**Calculated values of surface energy and density of states near the Fermi level: films that contain tungsten**

Calculated surface energy and density of states near the Fermi level are given below for 15 films that contain tungsten. All values were obtained with PBEsol using SIESTA.

<table>
<tr><th>crystal</th><th>crystal structure</th><th>film</th><th>surface energy (J/m²)</th><th>DOS within 0.2 eV of the Fermi level (states/eV per atom)</th></tr>
<tr><td>WMoSi3Ge(110)</td><td>P4mm</td><td>6.8 Å</td><td>2.41</td><td>0.655</td></tr>
<tr><td>W2MoSi6(100)</td><td>C2/m</td><td>15.7 Å</td><td>2.86</td><td>0.324</td></tr>
<tr><td>WMoSi4(110)</td><td>Cmme</td><td>3.9 Å</td><td>2.93</td><td>0.663</td></tr>
<tr><td>W2MoN3(11-20)</td><td>P-6m2</td><td>7.1 Å</td><td>2.35</td><td>0.566</td></tr>
<tr><td>Ta2WMo2(010)</td><td>Fmmm</td><td>6.9 Å</td><td>3.26</td><td>0.967</td></tr>
<tr><td>VW2CN2(010)</td><td>Amm2</td><td>4.3 Å</td><td>3.39</td><td>0.725</td></tr>
<tr><td>WSiGe(110)</td><td>I4mm</td><td>6.9 Å</td><td>2.26</td><td>0.644</td></tr>
<tr><td>Ta2WCN2(010)</td><td>Amm2</td><td>17.5 Å</td><td>3.75</td><td>0.253</td></tr>
<tr><td>TaWMo3(010)</td><td>Cm</td><td>4.5 Å</td><td>3.28</td><td>1.085</td></tr>
<tr><td>AlCoW(0001)</td><td>P3_112</td><td>6.4 Å</td><td>2.15</td><td>0.611</td></tr>
<tr><td>CuW(100)</td><td>P4/nmm</td><td>9.5 Å</td><td>3.01</td><td>0.576</td></tr>
<tr><td>TiAl4W(010)</td><td>Amm2</td><td>5.7 Å</td><td>2.05</td><td>0.805</td></tr>
<tr><td>WO2(001)</td><td>P4_2/mnm</td><td>4.0 Å</td><td>2.06</td><td>0.264</td></tr>
<tr><td>WN(11-20)</td><td>WC type</td><td>7.1 Å</td><td>2.34</td><td>0.631</td></tr>
<tr><td>WMoN(11-20)</td><td>R3m</td><td>5.7 Å</td><td>3.20</td><td>0.680</td></tr>
</table>

The surface energy and the density of states near the Fermi level do not appear to be related in any consistent way here. Although the surface energy is nearly equal for TiAl4W(010) and WO2(001) (2.05 J/m² against 2.06 J/m²), their density of states near the Fermi level differs markedly: 0.805 states/eV per atom against 0.264 states/eV per atom.